**Calculated band gap, volume per atom and density for crystals that contain gold**

Using VASP 6.6.1 with PBE+D4, we calculated the band gap, volume per atom and density for 6 crystals that contain gold. The table shows what came out. Note for the mean atomic mass: it comes from the formula alone, not from the calculations.

```json
[
  {"crystal": "AuBr (P4_2/ncm)", "band gap (eV)": 1.5, "mean atomic mass (u)": 138, "volume per atom (Å³)": 27.336, "density (g/cm³)": 8.4},
  {"crystal": "GaAuTeSe (P4/mmm)", "band gap (eV)": 0.0, "mean atomic mass (u)": 118, "volume per atom (Å³)": 22.009, "density (g/cm³)": 8.9},
  {"crystal": "InAuO (Cmme)", "band gap (eV)": 0.0, "mean atomic mass (u)": 109, "volume per atom (Å³)": 20.277, "density (g/cm³)": 8.9},
  {"crystal": "NaAuO (Cmme)", "band gap (eV)": 1.7, "mean atomic mass (u)": 79, "volume per atom (Å³)": 18.675, "density (g/cm³)": 7.0},
  {"crystal": "InAgAu2 (Pmm2)", "band gap (eV)": 0.0, "mean atomic mass (u)": 154, "volume per atom (Å³)": 18.317, "density (g/cm³)": 14.0},
  {"crystal": "Al5AuS8 (F-43m)", "band gap (eV)": 1.2, "mean atomic mass (u)": 42, "volume per atom (Å³)": 18.116, "density (g/cm³)": 3.9}
]
```

As a rule of thumb for this table, the density is higher in crystals whose mean atomic mass is higher. Not every pair fits. AuBr has a mean atomic mass of 138 u and InAuO one of 109 u, so the mean atomic mass of AuBr is higher, but the density of AuBr is lower: 8.4 g/cm³, compared with 8.9 g/cm³ for InAuO. The lower density of AuBr compared with InAuO comes from the space its atoms occupy. Its volume per atom is 27.336 Å³, against 20.277 Å³ for InAuO, and since density is the mean atomic mass over the volume per atom, this outweighs the heavier atoms of AuBr.